Using UPET with PET-OMAD-S, we computed the lattice parameter a and minimum optical phonon frequency of 9 crystals of space group P6/mmm that contain gallium. The table summarizes the results.

```
crystal   a (Å)  min. optical phonon at Γ (cm⁻¹)
BaSrGa10   5.90                             38.9
SrGa2Au3   5.83                             25.8
SrGa2Ag3   5.73                             61.4
SrGa2Pt3   5.61                             53.6
SrGa2Ir3   5.56                             33.1
TaGa2      4.39                             79.1
NbGa2      4.37                             81.1
SrGa2      4.29                             79.9
LaGa2      4.27                            -40.2
```

In this set, the minimum optical phonon frequency is highest for NbGa2 (81.1 cm⁻¹) and lowest for LaGa2 (-40.2 cm⁻¹). Within this set, lattice parameter a and minimum optical phonon frequency appear unrelated. Negative entries in the phonon table stand for imaginary frequencies, so the structure is not stable in this form.